## Calculated density and volume per atom for crystals of four elements

None of the numbers in this table were measured. They are the density and volume per atom of 9 crystals of four elements, computed with PBEsol in VASP 6.6.1. The mean atomic mass was not computed in the calculations but derived from the formula.

| crystal | structure | mean atomic mass (u) | density (g/cm³) | volume per atom (Å³) |
|---|---|---|---|---|
| TaNbP2O8 | Immm | 39 | 6.786 | 9.458 |
| Al6GaInN8 | Pm | 29 | 4.268 | 11.150 |
| Sc2GaInO6 | P-6m2 | 37 | 5.141 | 11.967 |
| Ti2Ru2AsP | P-6 | 67 | 7.922 | 14.106 |
| TaNbSiC | Pmm2 | 78 | 9.165 | 14.221 |
| Al4CuAgPt2 | Cmmm | 84 | 9.674 | 14.365 |
| Co3Sn2IN | R3m | 79 | 8.495 | 15.503 |
| Mg3Ag2P2Te | P4/mmm | 60 | 5.085 | 19.518 |
| In3CuAs2Se2 | P-4m2 | 89 | 5.676 | 26.177 |

There is a general tendency in the table for a higher density to go along with a higher mean atomic mass. The tendency does not hold everywhere. Compared with In3CuAs2Se2, TaNbSiC has a higher density (9.165 g/cm³ against 5.676 g/cm³) but a lower mean atomic mass (78 u against 89 u). Why is In3CuAs2Se2 less dense than TaNbSiC despite its heavier atoms? The difference in volume per atom, 26.177 Å³ against 14.221 Å³, accounts for it fully.